Below, 11 crystals of space group Cmm2 are listed together with their bulk modulus, band gap, Young's modulus and maximum zone-centre phonon frequency without LO shift. All values were computed in the unnamed code with PBEsol.

| crystal | bulk modulus (GPa) | band gap (eV) | Young's modulus (GPa) | max. phonon at Γ, no LO shift (cm⁻¹) |
|---|---|---|---|---|
| TaNbMo2 | 234.34 | 0.000 | 227.2 | 244.65 |
| TiTaW2 | 224.22 | 0.000 | 203.7 | 225.16 |
| TiTaMo2 | 207.86 | 0.000 | 196.1 | 233.99 |
| AlGa3Bi2As2 | 52.81 | 0.000 | 72.4 | 318.24 |
| Si5Sn2C | 86.97 | 0.000 | 111.9 | 571.08 |
| Mg3Zn2Hg3Se8 | 52.54 | 0.575 | 46.3 | 301.50 |
| Mg2Sb3AsO12 | 177.34 | 1.046 | 254.5 | 776.18 |
| Mg2TaSb3O12 | 174.81 | 1.889 | 240.4 | 831.27 |
| Ba3HfTi2O9 | 148.52 | 2.239 | 237.1 | 755.94 |
| HfSiGe2O8 | 237.23 | 2.245 | 330.8 | 855.00 |
| Ba3Ti2SnO9 | 142.34 | 2.492 | 230.8 | 724.58 |

A higher Young's modulus is, for most entries, accompanied by a higher maximum zone-centre phonon frequency without LO shift. One exception concerns TaNbMo2 and Si5Sn2C. The Young's modulus is higher for TaNbMo2 (227.2 GPa) than for Si5Sn2C (111.9 GPa), whereas the maximum zone-centre phonon frequency without LO shift is lower for TaNbMo2 (244.65 cm⁻¹) than for Si5Sn2C (571.08 cm⁻¹).

Calculations such as these cannot establish that every crystal listed can be made. Some of them exist only on paper.